Numerical results for crystals that contain germanium: elastic constant C33, elastic constant C12, elastic constant C11 and Debye temperature

For 9 crystals that contain germanium, the elastic constant C33, elastic constant C12, elastic constant C11 and Debye temperature were calculated with CHGNet 0.3.0, using the chgnet package, and are listed below.

| crystal | structure | C33 (GPa) | C12 (GPa) | C11 (GPa) | elastic Debye temperature (K) |
|---|---|---|---|---|---|
| Ca2TiGeO6 | P4/mmm | 304.7 | 123.78 | 324 | 696.72 |
| GeO2 | rutile | 444.4 | 158.97 | 229 | 633.83 |
| ZrHfGeO6 | P3m1 | 302.6 | 187.71 | 317 | 452.04 |
| HfGeO4 | R-3m | 216.0 | 213.60 | 371 | 405.87 |
| ZnGeN2 | P3m1 | 218.1 | 76.22 | 185 | 391.84 |
| GeO2 | P4_12_12 | 30.4 | 5.34 | 49 | 305.04 |
| HfGeO4 | I-4m2 | 268.9 | 141.40 | 255 | 305.04 |
| NbGe2 | P6_222 | 218.5 | 132.53 | 216 | 275.37 |
| ZnCu2GeS4 | I-42m | 76.5 | 62.40 | 76 | 198.10 |

Across the table, the elastic constant C33 mostly increases with the Debye temperature. The tendency does not hold for HfGeO4 (R-3m) compared with HfGeO4 (I-4m2). Although the Debye temperature of HfGeO4 (R-3m) is higher, at 405.87 K against 305.04 K, its elastic constant C33 of 216.0 GPa is lower than the 268.9 GPa of HfGeO4 (I-4m2). Ca2TiGeO6 shows the highest Debye temperature in the table, 696.72 K. The lowest Debye temperature, 198.10 K, belongs to ZnCu2GeS4. Splitting the table gives 6 crystals that contain oxygen, with a mean Debye temperature of 466.42 K. The other crystals average 288.44 K.